## Films that contain selenium compared by minimum direct gap, mean nearest-neighbour distance and ionisation energy

This table gives minimum direct gap, mean nearest-neighbour distance and ionisation energy for 11 films that contain selenium. None of these values are measured. They come from LDA calculations carried out in GPAW.

| crystal | crystal structure | film | minimum direct gap (eV) | mean nearest-neighbour distance (Å) | ionisation energy (eV) |
|---|---|---|---|---|---|
| Bi2Se3(100) | Pnma | 17.5 Å | 0.97 | 2.76 | 5.4 |
| NaAlSeS(11-20) | R3m | 5.4 Å | 1.57 | 2.42 | 4.8 |
| Zn2CdSe3(11-20) | P3m1 | 6.1 Å | 1.69 | 2.40 | 5.8 |
| ZnSe(110) | zinc blende | 7.9 Å | 1.88 | 2.36 | 5.8 |
| Li2Bi2Se3S(100) | Imm2 | 5.6 Å | 0.89 | 2.58 | 5.1 |
| K2Se(111) | antifluorite | 8.6 Å | 2.14 | 3.22 | 3.6 |
| BeSe(110) | zinc blende | 5.4 Å | 2.14 | 2.15 | 6.2 |
| GeSe2(010) | Fdd2 | 9.7 Å | 1.30 | 2.36 | 6.0 |
| TlBiTeSe(11-20) | R3m | 8.7 Å | 0.92 | 2.83 | 4.8 |
| Sc2GeTe2Se2(100) | Imm2 | 8.3 Å | 0.52 | 2.63 | 4.7 |
| Pb2TeSe(11-20) | R-3m | 8.8 Å | 0.82 | 2.87 | 4.9 |

K2Se(111) has the largest mean nearest-neighbour distance in the table (3.22 Å), and BeSe(110) the smallest (2.15 Å). The ionisation energy and the mean nearest-neighbour distance tend to move in opposite directions here: a higher ionisation energy usually comes with a smaller mean nearest-neighbour distance. Bi2Se3(100) and NaAlSeS(11-20) go against this trend. Bi2Se3(100) has the higher ionisation energy of the two (5.4 eV against 4.8 eV), yet its mean nearest-neighbour distance (2.76 Å) is larger than that of NaAlSeS(11-20) (2.42 Å). Likewise, Pb2TeSe(11-20) has a higher ionisation energy than Sc2GeTe2Se2(100) (4.9 eV and 4.7 eV), but its mean nearest-neighbour distance is larger than that of Sc2GeTe2Se2(100): 2.87 Å for Pb2TeSe(11-20) compared with 2.63 Å for Sc2GeTe2Se2(100).